## Table of band gaps for crystals of space group P3m1 that contain sulfur

This table holds the band gaps that I calculated for 7 crystals of space group P3m1 that contain sulfur. The calculations were done with revPBE in GPAW 26.7.0. All structures used here had first been relaxed with PBE. The mean atomic mass is not a result of the calculations. It follows directly from the formula.

```
crystal,band gap (eV),mean atomic mass (u)
ZnCdHgS3,0.61,79
Zn2Be2SeS3,2.12,40
Cd3Hg3Se5S,0.00,114
Mg3Cd3Se5S,1.22,70
MgCdSeS,1.42,62
Zn2Hg2SeS3,0.00,88
Cd2Hg2SeS3,0.00,100
```

Averaged over the 4 crystals that contain mercury, the band gap is 0.15 eV, against 1.59 eV for the remaining ones. Sorting by band gap shows a tendency: the crystals with a larger band gap mostly have a lower mean atomic mass.